# Table: band gaps of crystals that contain carbon

Runs in GPAW with HSE06@PBE gave the band gaps of the 9 crystals that contain carbon listed in the table. Geometry: relaxed with PBE prior to the calculations recorded here. Mean atomic masses were taken from the formulas, not from the calculations.

```
crystal,structure,band gap (eV),mean atomic mass (u)
HfSnC2,P3m1,1.4,80.31
SiGe3Pb4C8,I-4m2,1.2,73.18
HfSiC2,R3m,2.1,57.65
RbAuC2N2,R-3,4.2,55.75
Rb3AgAu2C6N6,P-1,4.4,50.80
Si3Ge2C5,P3m1,2.7,28.96
Si3C,R3,0.9,24.07
GeSnC14,P-42m,2.8,22.47
Li3GeC2,Imm2,1.6,19.58
```

No clear tendency linked the mean atomic mass to the band gap among these crystals. The largest band gap in the table was found for Rb3AgAu2C6N6, at 4.4 eV. The smallest band gap was that of Si3C, at 0.9 eV.